## A look at the formation energy, band gap, density and lattice parameter a of crystals of space group I-42m

Here are 7 crystals of space group I-42m, each with its formation energy, band gap, density and lattice parameter a. None of these numbers is measured. They come from PBE+D3(BJ) calculations that I ran in the unnamed plane-wave code.

```
crystal    formation energy (eV/atom)  band gap (eV)  density (g/cm³)  a (Å)
ZrHf3O8                         -3.48          4.467              9.3  5.078
ZrHf2SnO8                       -3.01          3.682              8.5  5.089
ZrSn3O8                         -2.06          1.816              6.9  5.075
Zn3CdSe4                        -0.45          1.182              5.8  5.974
ZnCd3Se4                        -0.43          0.689              6.4  6.397
GeSn3S8                         -0.42          0.907              3.9  5.227
Ge3SnS8                         -0.41          0.938              3.6  5.027
```

The formation energies range from -3.48 eV/atom for ZrHf3O8 up to -0.41 eV/atom for Ge3SnS8. As a rule of thumb, the density and the formation energy pull in opposite directions here: where the density is higher, the formation energy tends to be lower. The tendency does not hold for ZnCd3Se4 compared with Zn3CdSe4. Although the density of ZnCd3Se4 is higher (6.4 g/cm³ against 5.8 g/cm³), its formation energy, -0.43 eV/atom, is higher than the -0.45 eV/atom of Zn3CdSe4. Splitting the table in two, I get a mean formation energy of -2.85 eV/atom for the 3 crystals that contain oxygen and of -0.43 eV/atom for the rest. Band gaps from PBE+D3(BJ) tend to fall below the measured ones.